For 8 crystals of space group R3, the band gaps were calculated with RPBE using GPAW, and the results are collected in the table below. Structural relaxation was carried out separately, using PBE, before the properties were calculated. The mean atomic mass in the table is not a calculated result but follows directly from the chemical formula.

| crystal | band gap (eV) | mean atomic mass (u) |
|---|---|---|
| Zr3Ge3N8 | 1.2 | 43.12 |
| Al3GaO6 | 4.6 | 24.67 |
| Ta3Nb3HgSn | 0.0 | 142.61 |
| Zr3Si3N8 | 2.5 | 33.57 |
| Zr3Sn3N8 | 1.0 | 52.99 |
| Na2TaNbO6 | 2.7 | 41.58 |
| Sc2AlBiO6 | 2.6 | 42.19 |
| YAl2InO6 | 3.3 | 35.37 |

As a rule, though not in every case, the band gap is smaller where the mean atomic mass is higher. Compare Na2TaNbO6 with Zr3Si3N8: the former has the higher mean atomic mass, at 41.58 u against 33.57 u, but its band gap of 2.7 eV is larger than the 2.5 eV of Zr3Si3N8. The band gap ranges from 0.0 eV for Ta3Nb3HgSn to 4.6 eV for Al3GaO6.